## Work function and surface energy of films with (0001) faces

For 9 films with (0001) faces we have calculated the work function and surface energy with r2SCAN, and the runs were done in GPAW. The results are tabulated below.

\begin{tabular}{lrrrr}
\hline
crystal & crystal structure & film & work function (eV) & surface energy (J/m²) \\
\hline
BaPb3(0001) & R-3m & 5.7 Å & 2.623 & 0.3 \\
Li(0001) & hcp & 20.0 Å & 3.226 & 0.5 \\
Ge(0001) & hcp & 7.5 Å & 4.367 & 0.5 \\
WSn2(0001) & P6\_222 & 12.5 Å & 4.165 & 0.9 \\
Ti3Pb(0001) & P6\_3/mmc & 7.1 Å & 4.186 & 1.6 \\
TaGe2(0001) & P6\_222 & 9.0 Å & 4.414 & 1.9 \\
HfTi3(0001) & P6\_3/mmc & 9.3 Å & 4.470 & 2.1 \\
Zr3N2(0001) & R-3c & 10.4 Å & 4.509 & 2.6 \\
Ir3W(0001) & P6\_3/mmc & 11.0 Å & 5.425 & 2.8 \\
\hline
\end{tabular}

On the whole, crystals with a higher surface energy also have a larger work function. The tendency is not without exceptions. WSn2(0001) goes against this: its surface energy is higher than that of Ge(0001) (0.9 J/m² against 0.5 J/m²), yet its work function is smaller (4.165 eV against 4.367 eV). For work function, the extremes are Ir3W(0001) at 5.425 eV and BaPb3(0001) at 2.623 eV, the former being the largest and the latter the smallest in the set.